## Elastic constant C44 and minimum optical phonon frequency of crystals that contain germanium

The table lists the elastic constant C44 and minimum optical phonon frequency of 9 crystals that contain germanium. All values were calculated with PBE in the unnamed plane-wave code.

| crystal | C44 (GPa) | min. optical phonon at Γ (cm⁻¹) |
|---|---|---|
| CaSiGe (R3m) | 40.11 | 143.61 |
| Na2CdGe (F-43m) | 16.78 | 98.75 |
| YScGe (I4/mmm) | 43.63 | 94.64 |
| Ge4SeS7 (R3m) | 27.22 | 74.09 |
| Hf3Ge3N8 (R3) | 40.11 | 58.87 |
| MgTi2GeO6 (R3) | 26.94 | 53.86 |
| Y5Si3Ge (P6_3/mcm) | 44.63 | 52.37 |
| Si7Ge5 (P3m1) | 44.60 | 48.18 |
| TiGeO3 (cubic perovskite) | 75.54 | -239.07 |

Where the elastic constant C44 is higher, the minimum optical phonon frequency is usually lower. YScGe and MgTi2GeO6 form an exception. YScGe has the higher elastic constant C44 of the two, with 43.63 GPa against 26.94 GPa. Its minimum optical phonon frequency, however, is higher, with 94.64 cm⁻¹ against 53.86 cm⁻¹. Among these crystals, the minimum optical phonon frequency is highest for CaSiGe (143.61 cm⁻¹). It is lowest for TiGeO3 (-239.07 cm⁻¹). By convention, the table reports an imaginary phonon frequency as a negative value. When such a value appears, the structure is not stable in this form.